# Notes on density of states near the Fermi level and work function of films with (11-20) faces

I used GPAW with LDA to calculate the density of states near the Fermi level and work function of the 14 films with (11-20) faces in this table. The geometries come from an earlier relaxation with r2SCAN.

<table>
<tr><th>crystal</th><th>crystal structure</th><th>film</th><th>DOS within 0.2 eV of the Fermi level (states/eV per atom)</th><th>work function (eV)</th></tr>
<tr><td>Ag2F(11-20)</td><td>CdI2 type</td><td>7.4 Å</td><td>0.141</td><td>4.8</td></tr>
<tr><td>Si3Ge4C(11-20)</td><td>P3m1</td><td>5.6 Å</td><td>0.248</td><td>4.9</td></tr>
<tr><td>InAgSn(11-20)</td><td>P3m1</td><td>6.9 Å</td><td>0.337</td><td>4.3</td></tr>
<tr><td>GePb2C(11-20)</td><td>R3m</td><td>6.1 Å</td><td>0.350</td><td>3.6</td></tr>
<tr><td>HfB2(11-20)</td><td>P6/mmm</td><td>6.3 Å</td><td>0.367</td><td>4.5</td></tr>
<tr><td>LiMoC2(11-20)</td><td>R-3m</td><td>9.2 Å</td><td>0.399</td><td>4.9</td></tr>
<tr><td>AlCu(11-20)</td><td>WC type</td><td>5.5 Å</td><td>0.486</td><td>4.3</td></tr>
<tr><td>NbGe2(11-20)</td><td>P6_222</td><td>10.7 Å</td><td>0.544</td><td>4.4</td></tr>
<tr><td>NbP(11-20)</td><td>WC type</td><td>9.9 Å</td><td>0.598</td><td>4.4</td></tr>
<tr><td>TaNbC(11-20)</td><td>P3m1</td><td>7.8 Å</td><td>0.619</td><td>3.8</td></tr>
<tr><td>HfSe(11-20)</td><td>WC type</td><td>8.7 Å</td><td>0.657</td><td>3.9</td></tr>
<tr><td>Ag2O(11-20)</td><td>CdI2 type</td><td>7.7 Å</td><td>0.834</td><td>5.5</td></tr>
<tr><td>ZrTi2(11-20)</td><td>P-6m2</td><td>11.7 Å</td><td>1.548</td><td>4.4</td></tr>
<tr><td>PtRu(11-20)</td><td>WC type</td><td>5.5 Å</td><td>1.711</td><td>5.3</td></tr>
</table>

I see no clear relation between density of states near the Fermi level and work function in this table. The work function ranges from 3.6 eV for GePb2C(11-20) to 5.5 eV for Ag2O(11-20).